The table lists the ionisation energy and band gap of 9 films with (110) faces that contain oxygen. All values come from calculations with HISS in the unnamed plane-wave code. The calculations use crystal structures relaxed beforehand with another method, HSE06.

| crystal | crystal structure | film | ionisation energy (eV) | band gap (eV) |
|---|---|---|---|---|
| Mg2V2O7(110) | C2/m | 10.1 Å | 9.355 | 5.37 |
| Ca2Ge3O8(110) | C2/m | 5.1 Å | 8.741 | 5.78 |
| ZrO2(110) | P2_1/c | 10.9 Å | 7.439 | 6.04 |
| HfO2(110) | Pca2_1 | 10.9 Å | 7.202 | 5.89 |
| NiMoO4(110) | Cmcm | 14.1 Å | 6.886 | 3.90 |
| Sr2SnO4(110) | Cmce | 13.0 Å | 6.880 | 4.83 |
| Ti3Pb2O8(110) | C2/m | 16.0 Å | 6.430 | 4.07 |
| MoO2(110) | fluorite | 8.7 Å | 5.572 | 2.90 |
| Ba3ZnN2O(110) | P4/mmm | 11.5 Å | 2.969 | 1.65 |

Crystals with a higher ionisation energy tend to have a larger band gap as well, though not in every case. Against the trend, the band gap of Mg2V2O7(110) is smaller than that of ZrO2(110), 5.37 eV against 6.04 eV, although its ionisation energy is higher, 9.355 eV against 7.439 eV. The band gap ranges from 1.65 eV for Ba3ZnN2O(110) to 6.04 eV for ZrO2(110).